Below, change in volume per atom, substitution energy and distance to the site's neighbours for 9 point defects in crystals that contain nitrogen. All of it was calculated in MACE at the MACE-MPA-0 level.

| crystal | crystal structure | defect | change in volume (%) | substitution energy (eV) | mean distance to neighbours (Å) |
|---|---|---|---|---|---|
| MgSiN2 | Pna2_1 | Sb-doped, cell of 32 atoms | 4.228 | 4.7 | 2.00 |
| AlIn5N6 | P3m1 | S-doped, cell of 48 atoms | 2.402 | 0.2 | 2.51 |
| CrN | I4/mmm | C-doped, cell of 32 atoms | -1.128 | 0.5 | 1.94 |
| ZrTiTaN3 | P3m1 | V-doped, cell of 24 atoms | -1.475 | -0.1 | 2.16 |
| Sc3TiN4 | Pm-3m | Pb-doped, cell of 32 atoms | 3.732 | 5.8 | 2.45 |
| Si3N4 | I-43d | Ge-doped, cell of 28 atoms | 1.513 | 2.5 | 1.85 |
| ScGaN2 | R-3m | Ge-doped, cell of 28 atoms | 0.135 | 1.5 | 2.12 |
| Y2ScAlN4 | R-3m | O-doped, cell of 32 atoms | -0.125 | -3.2 | 2.36 |
| ZnAlNO | Pmc2_1 | Cl-doped, cell of 32 atoms | 4.188 | 3.7 | 2.30 |

In this table, distance to the site's neighbours and change in volume per atom show no clear relation. The distance to the site's neighbours spans from Ge-doped Si3N4, at 1.85 Å, to S-doped AlIn5N6, at 2.51 Å. The mean distance to the site's neighbours is 2.39 Å for the 3 crystals that contain aluminium and 2.09 Å for all the others.